Crystals that contain lanthanum compared by volume per atom, shear modulus and bulk modulus

For 8 crystals that contain lanthanum, the volume per atom, shear modulus and bulk modulus were calculated with PBEsol in VASP, and the results are collected below.

| crystal | structure | volume per atom (Å³) | shear modulus (GPa) | bulk modulus (GPa) |
|---|---|---|---|---|
| LaScAl2O6 | Fm-3m | 10.123 | 141 | 212.3 |
| La2AlGaO6 | P4/mmm | 11.142 | 123 | 201.5 |
| LaRh3B | Pm-3m | 15.070 | 72 | 186.4 |
| LaScInN3 | I4mm | 14.180 | 66 | 137.9 |
| La2Al3Ga3Pd4 | P6/mmm | 18.052 | 54 | 115.2 |
| La3GaN4 | Pm-3m | 16.647 | 44 | 130.4 |
| BaLa2ZrO6 | P2_1/c | 16.779 | 43 | 92.9 |
| LaYBe3As4 | P-6m2 | 22.402 | 31 | 64.7 |

On the whole, the bulk modulus is lower where the volume per atom is larger, although the rule is not strict. Not every pair fits, however. Compared with LaScInN3, LaRh3B has the larger volume per atom, 15.070 Å³ against 14.180 Å³, and still its bulk modulus of 186.4 GPa is higher than the 137.9 GPa of LaScInN3. Calculations of this kind do not tell us whether all of these crystals can actually be made, and some of them exist only on paper.